We calculated the volume per atom, elastic constant C12 and Debye temperature of 12 crystals of space group P-6m2. The method was r2SCAN. The calculations ran in VASP.

<table>
<tr><th>crystal</th><th>volume per atom (Å³)</th><th>C12 (GPa)</th><th>elastic Debye temperature (K)</th></tr>
<tr><td>KSn2AsBr2</td><td>31.2</td><td>22.84</td><td>175.11</td></tr>
<tr><td>SiSn</td><td>27.1</td><td>37.58</td><td>334.46</td></tr>
<tr><td>BaAlGe</td><td>28.4</td><td>27.58</td><td>307.59</td></tr>
<tr><td>BaAlSn</td><td>32.5</td><td>28.83</td><td>260.38</td></tr>
<tr><td>SiC</td><td>10.9</td><td>88.50</td><td>1112.95</td></tr>
<tr><td>TaMoN2</td><td>10.5</td><td>179.32</td><td>609.86</td></tr>
<tr><td>BaAlSi</td><td>27.8</td><td>31.67</td><td>352.36</td></tr>
<tr><td>CsSn2AsBr2</td><td>33.8</td><td>23.66</td><td>161.41</td></tr>
<tr><td>NbMoN2</td><td>10.5</td><td>177.58</td><td>721.54</td></tr>
<tr><td>Sn2SbBr</td><td>32.1</td><td>24.95</td><td>168.47</td></tr>
<tr><td>Sn2SbCl</td><td>30.6</td><td>27.53</td><td>164.72</td></tr>
<tr><td>InAg3</td><td>18.8</td><td>73.34</td><td>193.19</td></tr>
</table>

No crystal in the table has an elastic constant C12 above that of TaMoN2, which is 179.32 GPa. No crystal has one below that of KSn2AsBr2, which is 22.84 GPa. Crystals with a higher elastic constant C12 mostly have a smaller volume per atom. Compare BaAlSn with KSn2AsBr2. BaAlSn has an elastic constant C12 of 28.83 GPa, KSn2AsBr2 one of 22.84 GPa. Still, BaAlSn has a larger volume per atom, with 32.5 Å³ against 31.2 Å³. The series BaAlSi 31.67 GPa, BaAlGe 27.58 GPa, BaAlSn 28.83 GPa replaces one element by the next one down the group. The elastic constant C12 shows no steady trend.